## A table of point defects in crystals that contain iron with their maximum atomic spin moment, density of states near the Fermi level and change in volume per atom

The table below lists the maximum atomic spin moment, density of states near the Fermi level and change in volume per atom of 9 point defects in crystals that contain iron, all calculated with PBEsol in GPAW.

| crystal | crystal structure | defect | max. spin moment of an atom (μB) | DOS within 0.4 eV of the Fermi level (states/eV per atom) | change in volume (%) |
|---|---|---|---|---|---|
| FeB4 | Pnnm | 12.5% P | 0.6 | 0.383 | 15.3 |
| Ca2MnFeSi2 | P-4m2 | Ni-doped, cell of 24 atoms | 2.0 | 0.681 | -0.2 |
| Fe2GeSn | P-6m2 | 11.1% Ga | 1.6 | 0.780 | -1.1 |
| NbFeCo3Cu3 | P-4m2 | 16.7% Zn | 2.7 | 0.884 | 2.3 |
| FeNi4Pt | P3m1 | 25% Li | 2.5 | 0.931 | 2.0 |
| AlFe3 | Fm-3m | 25% Sn | 2.5 | 0.941 | 3.1 |
| Fe4CoNiPt2 | Amm2 | 25% Ga | 2.5 | 1.028 | -1.8 |
| VFe2Sn | Heusler | 12.5% Sb | 1.2 | 1.052 | 0.5 |
| FeCo2 | P-3m1 | 25% Pt | 2.4 | 1.095 | 3.9 |

Comparing change in volume per atom with maximum atomic spin moment, we find no clear relation between the two in this table. The change in volume per atom ranges from -1.8 % for Fe4CoNiPt2 with 25% Ga up to 15.3 % for FeB4 with 12.5% P.